For 10 point defects in crystals that contain oxygen, the maximum atomic spin moment and maximum gap near the Fermi level were calculated with PW91, using VASP 6.6.1, and are collected in the table that follows. It should be mentioned that the crystal structures had been relaxed with PBEsol before these values were calculated.

| crystal | crystal structure | defect | max. spin moment of an atom (μB) | max. gap near the Fermi level (eV) |
|---|---|---|---|---|
| Li2PNO2 | Cmc2_1 | Si-doped, cell of 36 atoms | 0.224 | 5.619 |
| CaCO3 | R-3c | 25% Al | 0.264 | 4.126 |
| Hf2SiGeO8 | I-4 | Hf vacancy (site 2 of 2), cell of 23 atoms | 0.614 | 3.834 |
| ZrSi3O8 | C2 | N-doped, cell of 24 atoms | 0.530 | 3.756 |
| Ca2GeO4 | P2_1/c | N-doped, cell of 28 atoms | 0.527 | 2.931 |
| Al2GaInO6 | Cm | Al vacancy (4-fold site), cell of 29 atoms | 0.463 | 2.228 |
| GeO2 | P3_221 | Ge vacancy, cell of 26 atoms | 0.826 | 1.788 |
| BaSrTi2O6 | P4mm | Ti vacancy (site 1 of 2), cell of 29 atoms | 0.544 | 1.739 |
| Mg2ZnCdO4 | P3m1 | Cd vacancy, cell of 31 atoms | 0.369 | 1.324 |
| Hf2N2O | C2/m | Hf vacancy (next to 4 N and 3 O), cell of 29 atoms | 0.445 | 1.204 |

Of the crystals in the table, the Ge vacancy in GeO2 has the largest maximum atomic spin moment, at 0.826 μB, and Si-doped Li2PNO2 the smallest, at 0.224 μB. For these crystals, knowing the maximum atomic spin moment tells us little about the maximum gap near the Fermi level. If we separate the 3 crystals that contain germanium from the rest, we find a mean maximum atomic spin moment of 0.656 μB for them and of 0.406 μB for the others.